Here are 9 crystals that contain sulfur. Their mean nearest-neighbour distance and density were calculated with Stillinger-Weber in LAMMPS. Mean atomic masses are from the formulas, not from the runs.

| crystal | structure | mean atomic mass (u) | mean nearest-neighbour distance (Å) | density (g/cm³) |
|---|---|---|---|---|
| Cd4SeS3 | Cm | 78.10 | 2.536 | 5.1 |
| Zn8Te5Se2S | Pm | 84.44 | 2.504 | 5.4 |
| Zn6Te5S | C2 | 88.53 | 2.526 | 5.5 |
| Zn2Cd2TeS3 | Pmm2 | 72.42 | 2.451 | 5.0 |
| Cd5HgS6 | Pm | 79.58 | 2.527 | 5.3 |
| CdHgS2 | Pca2_1 | 94.28 | 2.529 | 6.3 |
| Zn5Se3S2 | I-4m2 | 62.79 | 2.402 | 4.8 |
| Zn5Cd3S8 | Cm | 57.54 | 2.378 | 4.4 |
| Zn3Cd3TeS5 | P3m1 | 68.44 | 2.418 | 4.8 |

Where the mean nearest-neighbour distance is larger, the mean atomic mass is mostly higher as well. One exception is Cd4SeS3. Its mean nearest-neighbour distance is larger than that of Zn6Te5S (2.536 Å vs 2.526 Å), but its mean atomic mass is lower (78.10 u vs 88.53 u). Not all of these crystals are known to be makeable, and some exist only as calculations. These results don't settle that.